### Table: effective hole mass and band gap for crystals that contain oxygen

We ran PBEsol calculations in GPAW on 8 crystals that contain oxygen and collected their effective hole mass and band gap in the table below. We did not relax the structures again here. They come from an earlier relaxation with r2SCAN. Keep in mind that the mean atomic mass is fixed by the formula and is not an output of the calculations.

\begin{tabular}{lrrrr}
\hline
crystal & structure & hole mass (mₑ) & mean atomic mass (u) & band gap (eV) \\
\hline
PbBiSbS3O3 & P1 & 1.2 & 75.79 & 0.55 \\
Be3CoO4 & I-42m & 5.0 & 18.75 & 0.68 \\
WMoO6 & P2\_1 & 1.7 & 46.97 & 1.16 \\
NbPb2BiO6 & Amm2 & 0.6 & 81.23 & 1.69 \\
CaMg2CdO4 & Cm & 2.5 & 33.14 & 1.72 \\
Ti2SnPb3O9 & Cm & 0.6 & 65.34 & 2.22 \\
HfSnO4 & Pmma & 4.0 & 60.20 & 2.89 \\
Si3GeO8 & P3 & 1.8 & 23.74 & 5.06 \\
\hline
\end{tabular}

The 3 crystals that contain lead have a mean effective hole mass of 0.8 mₑ. The others average 3.0 mₑ. On the whole, the mean atomic mass goes down as the effective hole mass goes up. Expect some exceptions. Take HfSnO4 (effective hole mass 4.0 mₑ, mean atomic mass 60.20 u) and Si3GeO8 (effective hole mass 1.8 mₑ, mean atomic mass 23.74 u). The first has the larger effective hole mass, but its mean atomic mass is higher, which goes against the trend.

Expect band gaps from PBEsol to be smaller than measured ones in most cases.